We calculated the gap between filled and empty levels and maximum atomic spin moment of 14 point defects in crystals that contain aluminium with PBE+D3, using CP2K. The table collects the results. The crystal structures were relaxed beforehand with PBEsol, a different method from the one used here.

```
crystal      crystal structure                                                                  defect  gap between filled and empty levels (eV)  max. spin moment of an atom (μB)
Al2O3                     C2/m                                               N-doped, cell of 30 atoms                                      1.78                             0.886
AlGaO3                     R32                                               N-doped, cell of 40 atoms                                      1.02                             0.824
AlN                   wurtzite  Al vacancy, +2.4% biaxial strain in the (0001) plane, cell of 47 atoms                                      0.67                             0.702
InAlN2                    P3m1                                        N interstitial, cell of 37 atoms                                      0.57                             0.439
GaAlN2                    C222   Al vacancy, −1.5% biaxial strain in the (110) plane, cell of 31 atoms                                      0.51                             0.690
Al6Te2Se3S                   –                                       Sb-doped, sheet, cell of 36 atoms                                      0.40                             0.602
Al2GaInO6                   Cm                                               P-doped, cell of 30 atoms                                      0.25                             0.647
AlGa3SbAs2P                 Cm                                        P interstitial, cell of 33 atoms                                      0.16                             0.507
AlGa2InO6                   R3                                              Hg-doped, cell of 40 atoms                                      0.00                             0.138
MgAlInO4                   R3m                                     Mg-on-Al antisite, cell of 28 atoms                                      0.00                             0.151
AlInO3                     R3c                                              Zn-doped, cell of 40 atoms                                      0.00                             0.104
LiAlSn2O6                   R3                                            Li vacancy, cell of 39 atoms                                      0.00                             0.203
Al5As3P2                  Imm2                              As vacancy (site 2 of 2), cell of 29 atoms                                      0.00                             0.196
AlBN2                    P-4m2                          6.25% O, −1% biaxial strain in the (001) plane                                      0.00                             0.550
```

Crystals with a larger gap between filled and empty levels mostly have a larger maximum atomic spin moment too. P-doped Al2GaInO6 and the N interstitial in InAlN2 are one counterexample. The gap between filled and empty levels of the N interstitial in InAlN2 (0.57 eV) is larger than that of P-doped Al2GaInO6 (0.25 eV), but the maximum atomic spin moment of the N interstitial in InAlN2 (0.439 μB) is smaller than that of P-doped Al2GaInO6 (0.647 μB).